### Films with (11-20) faces and their calculated mean nearest-neighbour distance and surface energy

For 11 films with (11-20) faces, the mean nearest-neighbour distance and surface energy were calculated with MACE-MPA-0, using MACE. The results are given in the table below.

| crystal | crystal structure | film | mean nearest-neighbour distance (Å) | surface energy (J/m²) |
|---|---|---|---|---|
| In5Sb3AsP(11-20) | R3m | 6.7 Å | 2.69 | 0.4 |
| GePb3C2(11-20) | P3m1 | 7.8 Å | 2.31 | 0.4 |
| AlInHgO4(11-20) | R3m | 6.7 Å | 1.95 | 0.6 |
| MgZnCd2O4(11-20) | P3m1 | 5.1 Å | 2.02 | 0.8 |
| AgAu(11-20) | WC type | 4.4 Å | 2.84 | 0.8 |
| Al2NiAg(11-20) | R3m | 7.1 Å | 2.52 | 1.1 |
| InAlN2(11-20) | P3m1 | 9.9 Å | 1.93 | 1.3 |
| Al2O3(11-20) | R-3 | 9.6 Å | 1.83 | 1.6 |
| WN(11-20) | WC type | 8.5 Å | 2.10 | 2.2 |
| ZrVC2(11-20) | R-3m | 6.2 Å | 2.04 | 2.5 |
| IrMo(11-20) | WC type | 9.6 Å | 2.62 | 3.0 |

For MgZnCd2O4(11-20) and ZrVC2(11-20), the mean nearest-neighbour distance is nearly equal (2.02 Å and 2.04 Å), while the surface energy differs markedly (0.8 J/m² and 2.5 J/m²). Within this table, the mean nearest-neighbour distance and the surface energy appear to be unrelated. The mean surface energy is 0.8 J/m² for the 3 crystals that contain indium and 1.6 J/m² for the others.